Computed Poisson's ratio, bulk modulus and elastic constant C11 for crystals of space group P4/mmm

Calculations with PET-OMat-S, performed in UPET, provide the Poisson's ratio, bulk modulus and elastic constant C11 of the 10 crystals of space group P4/mmm shown below. Values of the mean atomic mass come from the chemical formula alone and are not outputs of the calculations.

| crystal | mean atomic mass (u) | Poisson's ratio | bulk modulus (GPa) | C11 (GPa) |
|---|---|---|---|---|
| In2Ni | 96 | 0.32 | 73.94 | 125.4 |
| Mn6Cd2CN | 58 | 0.34 | 89.65 | 119.7 |
| Mg3BN3 | 18 | 0.29 | 110.65 | 243.6 |
| Zr2ZnPd | 89 | 0.39 | 114.56 | 133.8 |
| CoPdSi4 | 46 | 0.35 | 132.46 | 206.1 |
| Fe5Ni3Pt2 | 85 | 0.27 | 179.45 | 353.9 |
| FeNi6Pd | 64 | 0.30 | 186.70 | 254.4 |
| Al6PtRh4Ir | 80 | 0.36 | 192.95 | 282.2 |
| ZrTiN2 | 42 | 0.28 | 254.77 | 425.9 |
| VWN2 | 66 | 0.43 | 322.32 | 396.1 |

Of the crystals listed, VWN2 has the highest bulk modulus, at 322.32 GPa, and In2Ni has the lowest, at 73.94 GPa. In most cases, a crystal with a higher elastic constant C11 than another also has the higher bulk modulus of the two. Against this tendency, the bulk modulus of In2Ni is lower than that of Mn6Cd2CN, 73.94 GPa as opposed to 89.65 GPa, even though In2Ni has the higher elastic constant C11 of the two (125.4 GPa as opposed to 119.7 GPa).